The table lists the surface energy and mean nearest-neighbour distance of 10 films with (010) faces, calculated with PET-OMAD-S+D3(BJ) in UPET 0.3.1.

| crystal | crystal structure | film | surface energy (J/m²) | mean nearest-neighbour distance (Å) |
|---|---|---|---|---|
| CdSb(010) | Pbca | 12.2 Å | 0.704 | 2.75 |
| Mg2CdSe3(010) | Cc | 6.3 Å | 0.657 | 2.52 |
| SrSnS3(010) | Pnma | 7.7 Å | 0.929 | 2.51 |
| Al4SbAs3(010) | Cm | 8.3 Å | 0.957 | 2.45 |
| Ga5SbAs4(010) | Cm | 6.1 Å | 0.891 | 2.45 |
| ZnCdSe2(010) | Cm | 8.3 Å | 0.543 | 2.44 |
| ZrO2(010) | P2_1/c | 10.5 Å | 3.027 | 2.03 |
| HfO2(010) | P2_1/c | 10.3 Å | 3.214 | 2.02 |
| Mg3ZnO4(010) | C2/m | 6.0 Å | 2.560 | 2.00 |
| Si2N2O(010) | Cmc2_1 | 11.1 Å | 2.395 | 1.65 |

The mean nearest-neighbour distance and the surface energy tend to move in opposite directions. Where the mean nearest-neighbour distance is larger, the surface energy is mostly lower. SrSnS3(010) departs from the tendency relative to ZnCdSe2(010): a larger mean nearest-neighbour distance (2.51 Å against 2.44 Å) with a higher surface energy (0.929 J/m² against 0.543 J/m²).

Likewise, ZrO2(010) and Si2N2O(010) do not follow the tendency: although the mean nearest-neighbour distance of ZrO2(010) (2.03 Å) is larger than that of Si2N2O(010) (1.65 Å), the surface energy of ZrO2(010) (3.027 J/m²) is higher than that of Si2N2O(010) (2.395 J/m²). Averaged over the 4 crystals that contain oxygen, the surface energy is 2.799 J/m². Over the remaining crystals it is 0.780 J/m². Of all entries, HfO2(010) has the highest surface energy (3.214 J/m²). The lowest belongs to ZnCdSe2(010) (0.543 J/m²).